Maximum zone-centre phonon frequency without LO shift, elastic constant C44 and elastic constant C12: results for crystals of three elements

Below are 9 crystals of three elements with their maximum zone-centre phonon frequency without LO shift, elastic constant C44 and elastic constant C12. We computed them with PBE, using VASP.

\begin{tabular}{lrrr}
\hline
crystal & max. phonon at Γ, no LO shift (cm⁻¹) & C44 (GPa) & C12 (GPa) \\
\hline
Pb6TeSe5 (P3m1) & 142 & 10.09 & 44.00 \\
Zn4Se3S (Pm-3m) & 177 & 36.85 & 53.55 \\
Zr4CoAu (I422) & 204 & 23.36 & 128.26 \\
Ba2TeO (R-3m) & 212 & 24.22 & 45.08 \\
NaCuAs (P6\_3/mmc) & 253 & 11.05 & 58.51 \\
Al5AuS8 (F-43m) & 458 & 49.69 & 74.38 \\
Fe3RuSi4 (R3) & 463 & 120.96 & 130.81 \\
TaMoN2 (P6\_3/mmc) & 614 & 255.66 & 177.74 \\
Sr2PH (P4/mmm) & 832 & 14.11 & 30.59 \\
\hline
\end{tabular}

In elastic constant C12, Sr2PH sits at the bottom with 30.59 GPa. TaMoN2 sits at the top with 177.74 GPa. A higher elastic constant C12 tends to go with a higher elastic constant C44. Compare Zr4CoAu and Zn4Se3S. Zr4CoAu has a higher elastic constant C12 (128.26 GPa, against 53.55 GPa for Zn4Se3S), but a lower elastic constant C44 (23.36 GPa, against 36.85 GPa). NaCuAs and Ba2TeO break the trend too. The elastic constant C12 is 58.51 GPa for NaCuAs and 45.08 GPa for Ba2TeO, so it is higher for NaCuAs. The elastic constant C44 is 11.05 GPa for NaCuAs and 24.22 GPa for Ba2TeO, so NaCuAs's elastic constant C44 is lower.